# Formation energy, effective electron mass and band gap of crystals of space group I-42m

This table collects calculated values for 11 crystals of space group I-42m. The properties shown are formation energy, effective electron mass and band gap, and every value comes from r2SCAN calculations in VASP.

| crystal | formation energy (eV/atom) | electron mass (mₑ) | band gap (eV) |
|---|---|---|---|
| ZrHf2TiO8 | -3.72 | 2.757 | 3.802 |
| BaZrAl2O6 | -3.23 | 1.845 | 3.404 |
| LaScGa2O6 | -2.85 | 1.515 | 3.607 |
| LaScAl2O6 | -3.54 | 1.278 | 3.470 |
| LaYGa2O6 | -2.97 | 0.748 | 4.149 |
| KGe2BiO6 | -1.62 | 0.427 | 1.619 |
| NaLaSn2O6 | -2.37 | 0.332 | 2.763 |
| NaLaGe2O6 | -2.37 | 0.324 | 1.877 |
| CaZn3O4 | -1.98 | 0.285 | 1.915 |
| NaLaPb2O6 | -1.78 | 0.198 | 0.368 |
| GaCd2CuS4 | -0.73 | 0.148 | 0.984 |

The crystal with the largest effective electron mass is ZrHf2TiO8 (2.757 mₑ), and the one with the smallest effective electron mass is GaCd2CuS4 (0.148 mₑ). In this table, a larger effective electron mass mostly comes with a lower formation energy. We should read this as a tendency, since not every pair of crystals follows it. We can see an exception when we compare KGe2BiO6 with NaLaGe2O6. KGe2BiO6 has the larger effective electron mass (0.427 mₑ against 0.324 mₑ), and yet its formation energy of -1.62 eV/atom is higher than the -2.37 eV/atom of NaLaGe2O6. Taking the mean effective electron mass over the 3 crystals that contain sodium gives 0.285 mₑ. For the remaining crystals, the mean is 1.125 mₑ.